We calculate bulk modulus, Debye temperature and band gap for 17 crystals of four elements with HSE06, using the unnamed plane-wave code, and list them below. The calculations do not produce the mean atomic mass. The formula determines it.

```
crystal              mean atomic mass (u)  bulk modulus (GPa)  elastic Debye temperature (K)  band gap (eV)
Zn3Be3TeSe5 (Cm)                     62.1               65.53                            326            2.9
Al3CuP2Te2 (P-4m2)                   57.7               70.02                            340            1.3
BaAuSi2Ge (I4mm)                     92.6               72.97                            317            0.0
TiGeN2O (Cc)                         32.9              100.79                            470            4.0
Zr3Al3Cu2Rh (P-62m)                  65.0              135.74                            423            0.0
Zr3Al3Cu2Pt (P-62m)                  75.2              139.85                            425            0.0
InNiCuPd (Pmmm)                      85.9              143.31                            333            0.0
NiCuPdSb (Pmmm)                      87.6              145.89                            281            0.0
CaYFe2O5 (P4/mmm)                    35.6              149.14                            517            0.0
Al4CoNi2Cu (Pmmm)                    43.5              163.93                            533            0.0
MnCd2Re5Ge4 (Cmmm)                  125.1              167.07                            343            0.0
Ti4NiPt3Ge4 (P-43m)                  93.8              170.51                            373            1.1
AlGaCu2O4 (R-3m)                     36.0              176.31                            540            2.9
Ba2AlRuO6 (Fm-3m)                    49.9              176.71                            558            1.9
Al4Co2AgRu (I4/mmm)                  54.3              181.45                            554            0.0
Si2Ge3SnN8 (Pm)                      36.1              203.89                            595            3.8
Ta2NbSiC4 (P3m1)                     66.4              220.03                            464            0.0
```

Of all entries, NiCuPdSb shows the lowest Debye temperature, 281 K, and Si2Ge3SnN8 the highest Debye temperature, 595 K. Sorting by mean atomic mass roughly reverses the order by Debye temperature: the higher the mean atomic mass, the lower the Debye temperature, on the whole. Exceptions exist, among them Ba2AlRuO6 and TiGeN2O. The mean atomic mass of Ba2AlRuO6 is higher (49.9 u versus 32.9 u), while its Debye temperature is higher (558 K versus 470 K). Splitting the table gives a mean Debye temperature of 521 K for the 4 crystals that contain oxygen and 408 K for the rest.